The effective hole mass and minimum optical phonon frequency given below for 7 crystals of two elements come from calculations with r2SCAN in the unnamed plane-wave code.

```
crystal  structure  hole mass (mₑ)  min. optical phonon at Γ (cm⁻¹)
ZrO2        rutile             1.9                              119
TiC         P6_3mc             0.3                              -52
HfO2      fluorite             0.7                              238
ZnO       P4_2/mnm             0.5                               66
SiGe        P2_1/m             0.2                               90
CaF2      fluorite             2.0                              263
Si3N4         P31c             1.4                              203
```

- CaF2 stands out with the highest minimum optical phonon frequency, 263 cm⁻¹, whereas the lowest value, -52 cm⁻¹, is found for TiC.
- The minimum optical phonon frequency and the effective hole mass broadly rise together: a higher minimum optical phonon frequency usually comes with a larger effective hole mass.
- A counterexample is HfO2, whose minimum optical phonon frequency (238 cm⁻¹) is higher than that of ZrO2 (119 cm⁻¹) but whose effective hole mass (0.7 mₑ) is smaller than the value for ZrO2 (1.9 mₑ).

In the phonon table, negative frequencies stand for imaginary ones, and an imaginary frequency means that the structure is not stable in this form.